Bulk modulus, minimum optical phonon frequency and c-axis phonon-limited resistivity at 300 K of crystals that contain gold

All the values in the table below come from calculations, not measurements: r2SCAN in the unnamed code was used to work out the bulk modulus, minimum optical phonon frequency and c-axis phonon-limited resistivity at 300 K of 6 crystals that contain gold.

| crystal | structure | bulk modulus (GPa) | min. optical phonon at Γ (cm⁻¹) | c-axis phonon-limited resistivity at 300 K (μΩ cm) |
|---|---|---|---|---|
| InAuPdSn | P3m1 | 100.9 | 78 | 24.56 |
| InAu2Sb | P-6m2 | 90.7 | 52 | 21.45 |
| InAuPd2 | P-3m1 | 127.3 | 66 | 9.44 |
| InAg2Au | P-6m2 | 89.9 | 47 | 8.07 |
| AuPd | P4/mmm | 170.2 | 121 | 2.86 |
| NaAu2 | P6/mmm | 79.4 | 28 | 2.60 |

The bulk modulus ranges from 79.4 GPa for NaAu2 up to 170.2 GPa for AuPd. Broadly speaking, where the minimum optical phonon frequency is higher, the bulk modulus is higher as well. Compared with InAuPd2, InAuPdSn has the higher minimum optical phonon frequency (78 cm⁻¹ against 66 cm⁻¹), yet its bulk modulus of 100.9 GPa is lower than the 127.3 GPa of InAuPd2. If we pick out the 3 crystals that contain palladium, their average bulk modulus is 132.8 GPa. For the others, it is 86.7 GPa.